**Table of maximum atomic spin moment, gap between filled and empty levels and change in volume per atom: point defects in crystals that contain lanthanum**

The table lists maximum atomic spin moment, gap between filled and empty levels and change in volume per atom for 12 point defects in crystals that contain lanthanum. All values were calculated with HSE06 in the unnamed plane-wave code.

| crystal | crystal structure | defect | max. spin moment of an atom (μB) | gap between filled and empty levels (eV) | change in volume (%) |
|---|---|---|---|---|---|
| La3NbO7 | Pnma | Sr-doped, cell of 44 atoms | 0.48 | 1.852 | 0.8 |
| La2MgGeO6 | R-3 | Sb-doped, cell of 70 atoms | 0.23 | 1.302 | 2.2 |
| LaNbO4 | I4_1/a | 12.5% Hf | 0.15 | 0.000 | 0.2 |
| LaGaO3 | R-3c | 16.7% P | 0.50 | 0.299 | 27.4 |
| LaTaO4 | Cmc2_1 | Sn-doped, cell of 24 atoms | 0.77 | 2.163 | −0.1 |
| LaVO4 | P2_1/c | Hf-doped, cell of 24 atoms | 0.77 | 2.234 | 3.4 |
| BaLaAlS4 | P2_1/m | Zr-doped, cell of 28 atoms | 0.57 | 0.828 | −1.5 |
| LaCO | C2/m | Gd-doped, cell of 24 atoms | 6.94 | 4.438 | −1.8 |
| Ba2LaRuO6 | R-3 | S-doped, cell of 30 atoms | 1.88 | 1.797 | 3.5 |
| LiLa2FeO6 | R-3 | Rh-doped, cell of 40 atoms | 2.72 | 1.518 | 1.7 |
| La2MgHfO6 | P2_1/c | 8.33% N | 0.71 | 2.104 | 1.2 |
| LaGaS2O | Pbcm | P-doped, cell of 40 atoms | 0.34 | 1.060 | 3.7 |

As a rule, where the gap between filled and empty levels is larger, the maximum atomic spin moment is larger too. The tendency does not always hold. For Sb-doped La2MgGeO6, the gap between filled and empty levels is larger than for LaGaO3 with 16.7% P (1.302 eV against 0.299 eV), and still its maximum atomic spin moment is smaller (0.23 μB against 0.50 μB). 4.438 eV for Gd-doped LaCO is the largest gap between filled and empty levels listed. The smallest is 0.000 eV, for LaNbO4 with 12.5% Hf.